This table holds formation energy and volume per atom of 7 crystals of space group Fmm2, each computed with PBEsol using VASP.

```
crystal       formation energy (eV/atom)  volume per atom (Å³)
NiAg10PdSn4                       −0.071                 17.41
Zn2Al3In                           0.097                 17.46
In2B2SbP3                          0.152                 19.12
ZrHfTa2Si2                        −0.713                 16.95
TaNb7C8                           −0.218                 11.34
Ga2In2As3P                        −0.244                 24.64
BaAg2GeSe2S2                      −0.740                 24.26
```

Across these entries the volume per atom and the formation energy vary without a clear pattern between them.